### Survey of band gaps in crystals of two elements

Using VASP with HSE06, we computed the band gaps for a set of 13 crystals of two elements, listed in the table that follows. Structural relaxation was done in a separate step with LDA, ahead of these calculations. Unlike the other columns, the mean atomic mass is taken straight from the formula.

```
crystal            band gap (eV)  mean atomic mass (u)
Ba3Sn2 (P4_32_12)          0.940                 129.9
PtAs2 (C2/c)               0.961                 115.0
ZnSe (rock salt)           0.000                  72.2
WS3 (ReO3 type)            0.000                  70.0
K2Ga3 (I4/mmm)             0.706                  57.5
GaP (zinc blende)          2.234                  50.3
SnO2 (rutile)              2.944                  50.2
GeO2 (P3_121)              5.306                  34.9
TiO2 (Pnma)                4.833                  26.6
V2O5 (Pmmn)                2.849                  26.0
SiO2 (P6_222)              7.559                  20.0
SiO2 (P4_32_12)            7.567                  20.0
SiO2 (P3_221)              8.017                  20.0
```

- There is a general tendency for a higher mean atomic mass to come with a smaller band gap, with some exceptions.
- Not every crystal fits, though. Ba3Sn2 has a mean atomic mass of 129.9 u against 70.0 u for WS3, but its band gap, at 0.940 eV, is larger than the 0.000 eV of WS3.
- We also see an exception in PtAs2 compared with K2Ga3. At 115.0 u, PtAs2 has a higher mean atomic mass than K2Ga3 (57.5 u), but a larger band gap (0.961 eV against 0.706 eV).
- The 3 crystals that contain silicon have a mean band gap of 7.714 eV, compared with 2.077 eV for the rest.